# Densities for a set of crystals that contain silver

The table lists the densities of 13 crystals that contain silver, calculated with r2SCAN in VASP. The mean atomic mass follows from the formula alone and does not come from the calculations. Calculations of this kind do not show whether all of these crystals can be made. Some of them exist only on paper.

\begin{tabular}{lrr}
\hline
crystal & density (g/cm³) & mean atomic mass (u) \\
\hline
TaAgW3 (Cm) & 16.90 & 168 \\
AgAuSn2 (Pnnm) & 9.77 & 136 \\
AgAu3Bi4O8 (Imm2) & 9.57 & 104 \\
LaAg2 (Imma) & 8.06 & 118 \\
Zr5AgSn3 (P6\_3/mcm) & 7.80 & 102 \\
AlAg (Pbcm) & 6.86 & 67 \\
CuAgSb2O4 (Pmn2\_1) & 6.76 & 60 \\
AgBr (rock salt) & 6.45 & 94 \\
Sr2AgPt (R3m) & 5.63 & 120 \\
Ag2GeS3 (Imm2) & 4.80 & 64 \\
ZnAg2GeS4 (I-42m) & 4.67 & 60 \\
KAgF3 (cubic perovskite) & 4.22 & 41 \\
Cs2Ag4BrCl5 (Amm2) & 4.21 & 80 \\
\hline
\end{tabular}

The highest density in the table belongs to TaAgW3, at 16.90 g/cm³, and the lowest density to Cs2Ag4BrCl5, at 4.21 g/cm³. A higher mean atomic mass generally goes with a higher density, although not in every case. The tendency does not hold for Cs2Ag4BrCl5 and CuAgSb2O4. Although Cs2Ag4BrCl5 has a higher mean atomic mass, 80 u compared with 60 u, its density of 4.21 g/cm³ is lower than the 6.76 g/cm³ of CuAgSb2O4. Although Cs2Ag4BrCl5 has heavier atoms than CuAgSb2O4, its density is lower. The reason is the volume per atom, which is 31.40 Å³ for Cs2Ag4BrCl5 and 14.70 Å³ for CuAgSb2O4. Density is mean atomic mass over this volume, so the larger volume outweighs the heavier atoms.